# Crystals that contain lutetium: calculated longitudinal speed of sound and Young's modulus

For 17 crystals that contain lutetium, the longitudinal speed of sound and Young's modulus were calculated with PBEsol using VASP 6.6.1 and are given below.

```
crystal            structure  longitudinal speed of sound (km/s)  Young's modulus (GPa)
LuScP2O8               I-4m2                                7.13                    199
LuAlGa2O6                 R3                                6.62                    223
Lu2ScAlO6                 R3                                6.25                    213
LuPO4               I4_1/amd                                6.23                    188
LuGaO3      cubic perovskite                                6.16                    267
Lu2InN3                P-3m1                                5.52                    276
LuYO3                  P-3m1                                5.31                    141
LuTa2InO8                 P2                                5.30                    169
LiLuF4                  P2/c                                4.44                     68
LuNi2Sn              Heusler                                4.27                    128
Lu3YPt4Sb4             P-43m                                4.01                    140
LuInPd2              Heusler                                3.97                    109
LuYZnOs                F-43m                                3.93                    117
LuZrHf2                 Pmm2                                3.82                    138
LuZn               CsCl type                                3.65                    106
RbLuSe2                 R-3m                                3.51                     64
LuVHg                   I4mm                                3.33                     89
```

In general, the longitudinal speed of sound is higher where the Young's modulus is higher. LuZrHf2 does not follow this tendency: its Young's modulus is higher than that of LiLuF4 (138 GPa compared with 68 GPa), yet its longitudinal speed of sound is lower (3.82 km/s compared with 4.44 km/s). Lu2InN3 is also an exception: its Young's modulus is higher than that of LuScP2O8 (276 GPa against 199 GPa), yet its longitudinal speed of sound is lower (5.52 km/s against 7.13 km/s). Among these crystals, the Young's modulus is highest for Lu2InN3, at 276 GPa, and lowest for RbLuSe2, at 64 GPa.